## Formation energy and mean nearest-neighbour distance across a set of crystals of space group Amm2 that contain sulfur

These 8 crystals of space group Amm2 that contain sulfur are listed with their formation energy and mean nearest-neighbour distance, which we calculated with PET-OMAD-S in UPET.

```
crystal        formation energy (eV/atom)  mean nearest-neighbour distance (Å)
LiNbS3                              -0.82                               2.2924
AgGaS2                              -0.39                               2.3291
CuPS2                                0.09                               2.3395
NaNbS3                              -0.89                               2.4209
KNbS3                               -1.02                               2.4824
RbNbS3                              -1.03                               2.5025
GeSnSeS                             -0.31                               2.6797
Ge3Sn3TeSe3S2                       -0.28                               2.7017
```

Sorting by mean nearest-neighbour distance does not put the formation energy in any recognisable order. Compare AgGaS2 and CuPS2: the mean nearest-neighbour distance is almost equal (2.3291 Å against 2.3395 Å), the formation energy is not (-0.39 eV/atom against 0.09 eV/atom).